### Computed band gaps for crystals of four elements

These are calculated values, not measured ones: band gaps for 16 crystals of four elements, computed with G0W0@PBE using VASP 6.6.1. These runs start from structures that had already been relaxed with rVV10. The mean atomic mass column needs no calculation, since it is fixed by the formula.

```json
[
  {"crystal": "Ca2TiSnO6", "structure": "P4mm", "band gap (eV)": 3.60, "mean atomic mass (u)": 34.3},
  {"crystal": "SrPbPCl", "structure": "Pmm2", "band gap (eV)": 1.19, "mean atomic mass (u)": 90.3},
  {"crystal": "AlB2AsN2", "structure": "Cm", "band gap (eV)": 2.17, "mean atomic mass (u)": 25.3},
  {"crystal": "AlB2PN2", "structure": "Cm", "band gap (eV)": 2.40, "mean atomic mass (u)": 17.9},
  {"crystal": "PbAs2Te2S2", "structure": "R-3m", "band gap (eV)": 0.57, "mean atomic mass (u)": 96.6},
  {"crystal": "SrPbPBr", "structure": "Pmm2", "band gap (eV)": 0.98, "mean atomic mass (u)": 101.4},
  {"crystal": "TiSnSe2S2", "structure": "P3m1", "band gap (eV)": 0.85, "mean atomic mass (u)": 64.8},
  {"crystal": "GaB2PN2", "structure": "Cm", "band gap (eV)": 2.29, "mean atomic mass (u)": 25.1},
  {"crystal": "Sr2TiSnO6", "structure": "P4/mmm", "band gap (eV)": 3.60, "mean atomic mass (u)": 43.8},
  {"crystal": "TiSnPb2O6", "structure": "P4mm", "band gap (eV)": 2.44, "mean atomic mass (u)": 67.7},
  {"crystal": "MgGe2SnO4", "structure": "P4mm", "band gap (eV)": 2.19, "mean atomic mass (u)": 44.0},
  {"crystal": "WMoSe2S2", "structure": "P-6m2", "band gap (eV)": 1.22, "mean atomic mass (u)": 83.6},
  {"crystal": "Al4TeSeS2", "structure": "P3m1", "band gap (eV)": 1.60, "mean atomic mass (u)": 47.3},
  {"crystal": "GaAsP2Se6", "structure": "R3", "band gap (eV)": 1.08, "mean atomic mass (u)": 68.0},
  {"crystal": "Ba2TiSnO6", "structure": "P4/mmm", "band gap (eV)": 2.91, "mean atomic mass (u)": 53.7},
  {"crystal": "GaAsP2Te6", "structure": "R3", "band gap (eV)": 0.58, "mean atomic mass (u)": 97.2}
]
```

The mean atomic mass and the band gap tend to move in opposite directions in this table. Compare Ba2TiSnO6 with AlB2AsN2: at 53.7 u against 25.3 u, the mean atomic mass of Ba2TiSnO6 is higher, while its band gap of 2.91 eV is larger than the 2.17 eV of AlB2AsN2. The same happens with Sr2TiSnO6 and AlB2PN2. Although Sr2TiSnO6 has the higher mean atomic mass, 43.8 u against 17.9 u, its band gap of 3.60 eV is larger than that of AlB2PN2, which is 2.40 eV. Sr2TiSnO6 and MgGe2SnO4 have nearly the same mean atomic mass (43.8 u and 44.0 u), but clearly different band gaps: 3.60 eV and 2.19 eV.